For 11 crystals that contain gallium I calculated the minimum direct gaps with PBEsol0, using PySCF. The results are in the table. Structure relaxation was done earlier, with PBE. I did not calculate the mean atomic mass. It is fixed by the formula of each crystal.

| crystal | minimum direct gap (eV) | mean atomic mass (u) |
|---|---|---|
| GaSb (zinc blende) | 0.844 | 96 |
| GaAlSb2 (P-4m2) | 1.549 | 85 |
| AlGaInAs3 (P3m1) | 1.247 | 73 |
| GaAs (zinc blende) | 1.348 | 72 |
| Ga4As3P (Amm2) | 1.726 | 67 |
| GaP (zinc blende) | 2.973 | 50 |
| GaN (wurtzite) | 3.437 | 42 |
| GaN (zinc blende) | 3.271 | 42 |
| Al2GaP3 (P3m1) | 3.459 | 36 |
| AlGaCu2O4 (P-3m1) | 4.378 | 36 |
| GaAlN2 (P3m1) | 4.536 | 31 |

GaAlN2 has the largest minimum direct gap in the table, 4.536 eV, and GaSb has the smallest minimum direct gap, 0.844 eV. As a rule in this table, a larger minimum direct gap goes together with a lower mean atomic mass.

One pair that does not fit is GaAlSb2 (minimum direct gap 1.549 eV, mean atomic mass 85 u) and AlGaInAs3 (minimum direct gap 1.247 eV, mean atomic mass 73 u). The minimum direct gap of GaAlSb2 is larger, and still its mean atomic mass is higher. Averaged over the 3 crystals that contain arsenic, the minimum direct gap is 1.440 eV. For the rest it is 3.056 eV.